Using VASP and r2SCAN+rVV10, the lattice parameter a and density of states near the Fermi level were calculated for 11 crystals of space group P-3m1 that contain phosphorus, as listed in the table below.

```
crystal   a (Å)  DOS within 0.2 eV of the Fermi level (states/eV per atom)
ScBP2    3.2879                                                       0.24
PtP2     3.3643                                                       0.35
AlBP2    3.1897                                                       0.26
Ti3PO2   3.1679                                                       0.70
InBP2    3.1613                                                       0.32
In2PN    3.4208                                                       0.34
B2PN     2.6300                                                       0.27
BSbP2    3.2121                                                       0.20
Al2PN    2.9733                                                       0.28
Ga2PN    3.1010                                                       0.31
GaBP2    3.2149                                                       0.28
```

The density of states near the Fermi level does not follow the lattice parameter a in any clear way here. Splitting the table helps here: 4 crystals contain nitrogen, with a mean lattice parameter a of 3.0313 Å, against 3.2283 Å for the others.